Table of change in volume per atom and distance to the site's neighbours for point defects in crystals that contain arsenic

The table below covers 20 point defects in crystals that contain arsenic. Its columns give the change in volume per atom and distance to the site's neighbours. None of these values was measured. They come from PBE calculations in GPAW.

| crystal | crystal structure | defect | change in volume (%) | mean distance to neighbours (Å) |
|---|---|---|---|---|
| Ti2GaAs3 | P-6m2 | Si-doped, cell of 24 atoms | 1.84 | 2.94 |
| In4SbAs3 | P-43m | Te-doped, cell of 32 atoms | 0.83 | 2.92 |
| Ga3SbAs2 | P3m1 | 8.33% Pb | 3.64 | 2.81 |
| GaIn5As6 | Pm | 8.33% Se | 1.36 | 2.76 |
| GaIn2As3 | I-4m2 | 25% Sn | 2.62 | 2.70 |
| AlGaInAs3 | P3m1 | Sn-doped, cell of 24 atoms | 3.11 | 2.70 |
| GaAl3As4 | P-4m2 | Sn-doped, cell of 32 atoms | 2.09 | 2.69 |
| Al2InAs3 | P3m1 | Sn-doped, −1% biaxial strain in the (0001) plane, cell of 24 atoms | 1.72 | 2.67 |
| InAs | zinc blende | 25% Ge | 0.49 | 2.65 |
| Ta2AsP | Imm2 | 20% Si, −1% biaxial strain in the (001) plane | 0.23 | 2.57 |
| Al4InAs2P3 | R3m | Ge-doped, cell of 30 atoms | 1.16 | 2.49 |
| Al3InAs4 | P-43m | Si-doped, cell of 32 atoms | 0.05 | 2.48 |
| AlGaSbAs | Pmm2 | Ge-doped, −3% biaxial strain in the (001) plane, cell of 32 atoms | -0.51 | 2.46 |
| AlGa2As3 | C222 | Si-doped, cell of 24 atoms | -0.04 | 2.45 |
| AlBAs2 | P-4m2 | 12.5% Si | 2.75 | 2.44 |
| Ga3InAs4 | R3m | Fe-doped, cell of 32 atoms | -0.65 | 2.43 |
| GaAs | I-4m2 | 6.25% Si, −2% biaxial strain in the (001) plane | 0.49 | 2.42 |
| GaB2As3 | Imm2 | 25% C | -0.30 | 2.12 |
| BAs | I-4m2 | 12.5% C, −0.8% biaxial strain in the (001) plane | -0.31 | 2.10 |
| Al2BAs3 | P3m1 | Ge-doped, cell of 24 atoms | -0.11 | 2.06 |

Of all crystals here, Si-doped Ti2GaAs3 has the largest distance to the site's neighbours: 2.94 Å. Ge-doped Al2BAs3 has the smallest distance to the site's neighbours: 2.06 Å. Compare the distance to the site's neighbours with the change in volume per atom. On the whole, a larger distance to the site's neighbours comes with a larger change in volume per atom. The tendency does not always hold. For Te-doped In4SbAs3 the distance to the site's neighbours is 2.92 Å, for AlBAs2 with 12.5% Si it is 2.44 Å. The change in volume per atom of Te-doped In4SbAs3 is 0.83 %, which is smaller than the 2.75 % of AlBAs2 with 12.5% Si. The mean distance to the site's neighbours is 2.18 Å for the 4 crystals that contain boron. It is 2.63 Å for all the others.